Below, 13 point defects in crystals that contain zinc are listed together with their maximum atomic spin moment and gap between filled and empty levels. All values were computed in VASP with PBE0. The crystal structures used here had previously been relaxed with PBEsol.

\begin{tabular}{lrrrr}
\hline
crystal & crystal structure & defect & max. spin moment of an atom (μB) & gap between filled and empty levels (eV) \\
\hline
ZnCr2O4 & spinel & O vacancy, cell of 27 atoms & 3.0 & 3.93 \\
ZnCd2Te3 & I-4m2 & Mn-doped, cell of 30 atoms & 4.4 & 2.50 \\
ZnHgSeS & P3m1 & Sb-doped, cell of 36 atoms & 0.2 & 1.04 \\
ZnAl2Te2Se2 & C2 & 10\% Si & 0.1 & 0.97 \\
K4ZnP2 & R-3m & K vacancy (10-fold site), +1\% biaxial strain in the (0001) plane, cell of 27 atoms & 0.1 & 0.87 \\
ZnHgS2 & P3m1 & Li-doped, cell of 36 atoms & 0.1 & 0.84 \\
ZnTe & wurtzite & Bi-doped, cell of 36 atoms & 0.3 & 0.80 \\
MgZnCd2Te3Se & P1 & Cd vacancy (site 1 of 2), cell of 31 atoms & 0.3 & 0.00 \\
YZnCuP2 & P3m1 & P vacancy (next to 1 Cu and 3 Zn), cell of 29 atoms & 0.1 & 0.00 \\
Mg2ZnCdS4 & Pm & Sb-doped, cell of 32 atoms & 0.3 & 0.00 \\
Mg2ZnO3 & P-3m1 & Zn vacancy, +3\% biaxial strain in the (0001) plane, cell of 23 atoms & 0.2 & 0.00 \\
MgZnO2 & R-3m & Mg vacancy, +2.4\% biaxial strain in the (0001) plane, cell of 27 atoms & 0.2 & 0.00 \\
ZnIn4CdO8 & F-43m & N-doped, cell of 28 atoms & 0.5 & 0.00 \\
\hline
\end{tabular}

A comparison of the gap between filled and empty levels and maximum atomic spin moment columns reveals no consistent trend. The 4 crystals that contain magnesium have a mean gap between filled and empty levels of 0.00 eV, compared with 1.22 eV for the others.